**Maximum atomic spin moment, substitution energy and distance to the site's neighbours of manganese-doped crystals**

For 10 manganese-doped crystals, the table reports the maximum atomic spin moment, substitution energy and distance to the site's neighbours, computed at the HSE06 level in the unnamed plane-wave code.

```
crystal    crystal structure                      defect  max. spin moment of an atom (μB)  substitution energy (eV)  mean distance to neighbours (Å)
Au5Sn                    R32  Mn-doped, cell of 24 atoms                              4.61                    -0.756                            2.938
Ti2Rh                 I4/mmm  Mn-doped, cell of 27 atoms                              4.14                     0.904                            2.903
WSi2                  I4/mmm  Mn-doped, cell of 27 atoms                              4.06                     1.705                            2.645
MgSe             zinc blende  Mn-doped, cell of 54 atoms                              4.56                     0.727                            2.570
Cu2ZnSnS4                I-4  Mn-doped, cell of 32 atoms                              4.43                    -0.406                            2.422
ZnS              zinc blende  Mn-doped, cell of 32 atoms                              4.45                    -0.369                            2.420
TiCr2            cubic Laves  Mn-doped, cell of 24 atoms                              4.01                     0.412                            2.382
CaF2                fluorite  Mn-doped, cell of 24 atoms                              4.62                     3.790                            2.299
In2Si2O7                C2/m  Mn-doped, cell of 33 atoms                              3.55                    -0.040                            2.055
ZnO              zinc blende  Mn-doped, cell of 54 atoms                              4.24                    -0.624                            2.037
```

In this table, the maximum atomic spin moment and the distance to the site's neighbours show no clear relation.

The defects are neutral, and their energies are for atoms exchanged with the pure elements.